# Computed change in volume per atom, distance to the site's neighbours and maximum atomic spin moment for point defects in crystals that contain zinc

For 7 point defects in crystals that contain zinc we calculated the change in volume per atom, distance to the site's neighbours and maximum atomic spin moment with PBEsol, using the unnamed code. The results are collected in the table below.

```
crystal    crystal structure                      defect  change in volume (%)  mean distance to neighbours (Å)  max. spin moment of an atom (μB)
Zn2AlCuS4              I-42m  Pb-doped, cell of 40 atoms                 2.662                             2.65                             0.110
Mg2ZnSe2S             Cmc2_1  As-doped, cell of 48 atoms                 0.117                             2.56                             0.316
Zn2SeS                  P3m1  Fe-doped, cell of 32 atoms                −0.234                             2.34                             3.106
ZnS                 wurtzite  Re-doped, cell of 48 atoms                 0.061                             2.29                             0.390
CaZnNiP2               I-4m2  Fe-doped, cell of 25 atoms                 0.032                             2.28                             1.121
ZnGa2O4               spinel  Cu-doped, cell of 28 atoms                −0.049                             1.97                             0.592
TiZnO3                   R3c   V-doped, cell of 40 atoms                −0.496                             1.84                             0.759
```

The change in volume per atom broadly decreases as the maximum atomic spin moment increases across the table. This tendency is not without exceptions. Fe-doped Zn2SeS has a larger maximum atomic spin moment than V-doped TiZnO3 (3.106 μB against 0.759 μB), yet its change in volume per atom is larger (−0.234 % against −0.496 %). At 3.106 μB, the maximum atomic spin moment of Fe-doped Zn2SeS is the largest in the set. The smallest value, 0.110 μB, belongs to Pb-doped Zn2AlCuS4.